We calculated change in volume per atom and distance to the site's neighbours for 9 point defects in crystals that contain carbon. All values come from SevenNet-l3i5 calculations carried out in SevenNet.

| crystal | crystal structure | defect | change in volume (%) | mean distance to neighbours (Å) |
|---|---|---|---|---|
| TiMo3Si2C2 | P3m1 | 16.7% Fe | -2.9 | 1.934 |
| TiSiC2 | P3m1 | B-doped, cell of 36 atoms | -1.8 | 1.814 |
| Si6GeC | P3m1 | Al-doped, cell of 32 atoms | -0.6 | 2.376 |
| GaMo2C | P6_3/mmc | 25% W | 0.1 | 2.116 |
| VSi3C4 | P3m1 | B-doped, cell of 32 atoms | 1.3 | 1.997 |
| Ti2CN | R-3m | F-doped, cell of 28 atoms | 1.4 | 2.285 |
| Ti4NbAl2C3 | R3m | P-doped, cell of 40 atoms | 2.1 | 2.353 |
| Ti7CN6 | R-3m | 14.3% Zr | 3.7 | 2.259 |
| Al6C3N2 | R-3m | Cl-doped, cell of 33 atoms | 4.7 | 2.446 |

The change in volume per atom ranges from -2.9 % for TiMo3Si2C2 with 16.7% Fe to 4.7 % for Cl-doped Al6C3N2. As a rule, though not without exceptions, the distance to the site's neighbours is larger for crystals whose change in volume per atom is larger.

The comparison of Ti7CN6 with 14.3% Zr with Al-doped Si6GeC runs against the tendency: the change in volume per atom of Ti7CN6 with 14.3% Zr is larger (3.7 % against -0.6 %), whereas its distance to the site's neighbours is smaller (2.259 Å against 2.376 Å). The 3 crystals that contain nitrogen have a mean change in volume per atom of 3.3 %, compared with -0.3 % for the others.